## Change in volume per atom and distance to the site's neighbours of tin-doped crystals that contain nitrogen

Here are 13 tin-doped crystals that contain nitrogen. The change in volume per atom and distance to the site's neighbours in each row come from MACE-MPA-0 calculations run in MACE 0.3.16.

\begin{tabular}{lrrrr}
\hline
crystal & crystal structure & defect & change in volume (\%) & mean distance to neighbours (Å) \\
\hline
ZrTi2N3 & P-3m1 & Sn-doped, cell of 24 atoms & 0.75 & 2.24 \\
In2AsN & R3m & Sn-doped, cell of 28 atoms & 0.44 & 2.27 \\
GaN & wurtzite & Sn-doped, cell of 36 atoms & 1.89 & 2.07 \\
ScGaN2 & R-3m & Sn-doped, cell of 28 atoms & 2.02 & 2.21 \\
Sc2InN3 & Amm2 & Sn-doped, cell of 24 atoms & -0.74 & 2.16 \\
GaIn5N6 & P31m & Sn-doped, cell of 36 atoms & -0.20 & 2.13 \\
InB2N3 & P3m1 & Sn-doped, cell of 48 atoms & 0.19 & 2.12 \\
Al2In3N5 & R3m & Sn-doped, cell of 40 atoms & 0.01 & 2.09 \\
AlGaB3N5 & R3m & Sn-doped, cell of 40 atoms & 2.75 & 1.99 \\
TaNb3N4 & P-6m2 & Sn-doped, cell of 32 atoms & 1.07 & 2.30 \\
B6AsP2N3 & Cm & Sn-doped, cell of 24 atoms & 3.65 & 2.17 \\
In2PN & P-4m2 & Sn-doped, cell of 32 atoms & 0.12 & 2.34 \\
InBiC3N6 & R3c & Sn-doped, cell of 44 atoms & -2.95 & 2.24 \\
\hline
\end{tabular}

The distance to the site's neighbours ranges from 1.99 Å for Sn-doped AlGaB3N5 up to 2.34 Å for Sn-doped In2PN. Between the change in volume per atom and the distance to the site's neighbours there is no clear pattern here. Of the crystals here, 4 contain gallium. The distance to the site's neighbours averages 2.10 Å among them and 2.21 Å among the rest.